All entries in the table below, the band gap, surface energy and ionisation energy of 13 films that contain sulfur, are results of calculations with PBE performed in GPAW.

| crystal | crystal structure | film | band gap (eV) | surface energy (J/m²) | ionisation energy (eV) |
|---|---|---|---|---|---|
| AlInS3(10-10) | R-3 | 3.7 Å | 1.919 | 0.12 | 6.35 |
| ZnHgS2(11-20) | P3m1 | 4.0 Å | 2.172 | 0.15 | 6.12 |
| SnS2(001) | Fd-3m | 13.2 Å | 0.833 | 0.30 | 5.99 |
| Zn2CdS3(100) | I-4m2 | 3.9 Å | 2.351 | 0.30 | 5.96 |
| ZnS(10-10) | P6_3mc | 6.7 Å | 2.116 | 0.46 | 5.94 |
| Mg2SO(110) | P4/mmm | 14.6 Å | 3.048 | 0.11 | 5.92 |
| InAgS2(110) | I-42d | 6.3 Å | 1.470 | 0.35 | 5.87 |
| AlCuS2(110) | I-42d | 7.6 Å | 1.791 | 0.50 | 5.53 |
| Zn4CdTe4S(100) | Imm2 | 8.7 Å | 1.778 | 0.32 | 5.41 |
| CoSbS(100) | Pmn2_1 | 3.6 Å | 0.244 | 0.68 | 4.79 |
| KYS2(11-20) | R-3m | 6.1 Å | 1.811 | 0.74 | 4.27 |
| SrS(110) | rock salt | 10.7 Å | 1.960 | 0.83 | 4.03 |
| BaS2(100) | Cmmm | 4.3 Å | 1.729 | 0.53 | 3.97 |

In this set, no crystal exceeds SrS(110) in surface energy (0.83 J/m²), and none falls below Mg2SO(110) (0.11 J/m²). There is a general tendency for the ionisation energy to be lower where the surface energy is higher. One exception is SnS2(001): its surface energy of 0.30 J/m² is higher than that of Mg2SO(110) (0.11 J/m²), but its ionisation energy, 5.99 eV, is higher than the 5.92 eV of Mg2SO(110).